Here is what I got for 11 point defects in crystals that contain nitrogen. The table lists their maximum shift of a host atom, outward shift of the neighbours and density of states near the Fermi level, all calculated with PBE in VASP 6.6.1.

| crystal | crystal structure | defect | max. shift of a host atom (Å) | mean outward shift of neighbours (Å) | DOS within 0.4 eV of the Fermi level (states/eV per atom) |
|---|---|---|---|---|---|
| ZrTaCN | P3m1 | Ta vacancy, cell of 35 atoms | 0.15 | 0.11 | 0.28 |
| TaWCN | Pmm2 | Ta vacancy, cell of 31 atoms | 0.15 | 0.10 | 0.21 |
| Al2Ga2AsN3 | P3m1 | Ga-on-Al antisite (4-fold site), cell of 32 atoms | 0.14 | 0.06 | 0.17 |
| HfWN2 | P-6 | Hf vacancy (3-fold site), cell of 35 atoms | 0.07 | 0.05 | 0.24 |
| WN | WC type | W vacancy, cell of 35 atoms | 0.16 | 0.05 | 0.44 |
| TaNbVN3 | P3m1 | N vacancy (next to 3 Nb and 3 V), cell of 23 atoms | 0.07 | 0.03 | 0.37 |
| MoN | P6_3/mmc | Mo vacancy (site 2 of 2), cell of 31 atoms | 0.09 | 0.01 | 0.41 |
| TaNbCN | P3m1 | N-on-C antisite, cell of 36 atoms | 0.01 | 0.00 | 0.48 |
| WMo3N4 | P-3m1 | Mo vacancy (site 2 of 2), cell of 31 atoms | 0.10 | 0.00 | 0.39 |
| Ti3TaN4 | P-3m1 | Ta-on-Ti antisite (site 1 of 2), cell of 32 atoms | 0.05 | 0.00 | 0.59 |
| HfTiN2 | P4/mmm | Ti-on-Hf antisite, cell of 32 atoms | 0.05 | −0.02 | 0.42 |

I get the largest maximum shift of a host atom for the W vacancy in WN, 0.16 Å, and the smallest maximum shift of a host atom for the N-on-C antisite in TaNbCN, 0.01 Å. As a rough trend, the entries with a larger outward shift of the neighbours also have a larger maximum shift of a host atom. It doesn't hold for every pair. For the Hf vacancy in HfWN2 I get an outward shift of the neighbours of 0.05 Å and a maximum shift of a host atom of 0.07 Å, for the Mo vacancy in WMo3N4 an outward shift of the neighbours of 0.00 Å and a maximum shift of a host atom of 0.10 Å, so the Hf vacancy in HfWN2 has the larger outward shift of the neighbours but its maximum shift of a host atom is smaller.